Using VASP and PBEsol, we obtained the band gap, volume per atom and density of 11 crystals that contain zinc, listed in the table that follows. The mean atomic mass needs no calculation beyond the formula of each crystal.

```
crystal              band gap (eV)  volume per atom (Å³)  mean atomic mass (u)  density (g/cm³)
Zn2GePb2O8 (C2/m)            0.355                 13.28                 57.37              7.2
Zn3HgTe4 (P-43m)             0.643                 29.49                113.39              6.4
Zn5CdTe6 (Cm)                1.058                 28.93                100.41              5.8
ZnWS4 (P2/c)                 0.000                 20.39                 62.91              5.1
MgZnTe2 (P6_3mc)             1.274                 30.63                 86.22              4.7
MgZn3Si2Ge2O12 (P1)          2.868                 11.29                 30.69              4.5
MgZnSi2O6 (R3)               4.537                  8.94                 24.18              4.5
Zn5SeS4 (I-4m2)              1.811                 19.84                 53.41              4.5
Mg2Zn2TeSe3 (R3m)            0.427                 25.76                 67.99              4.4
MgZn (P6_3/mmc)              0.000                 17.46                 44.84              4.3
KZnAs (P-6m2)                0.296                 26.02                 59.80              3.8
```

On the whole, the volume per atom rises with the mean atomic mass. One departure concerns Zn2GePb2O8 and Zn5SeS4. With 57.37 u, Zn2GePb2O8 has a higher mean atomic mass than Zn5SeS4 with 53.41 u, but its volume per atom is smaller: 13.28 Å³ compared with 19.84 Å³. Looking at the volume per atom, the largest value belongs to MgZnTe2 (30.63 Å³) and the smallest to MgZnSi2O6 (8.94 Å³). The 3 crystals that contain oxygen have a mean volume per atom of 11.17 Å³, compared with 24.82 Å³ for the rest. Calculations of this kind do not tell us whether all of these crystals can be made, and some of them exist only on paper.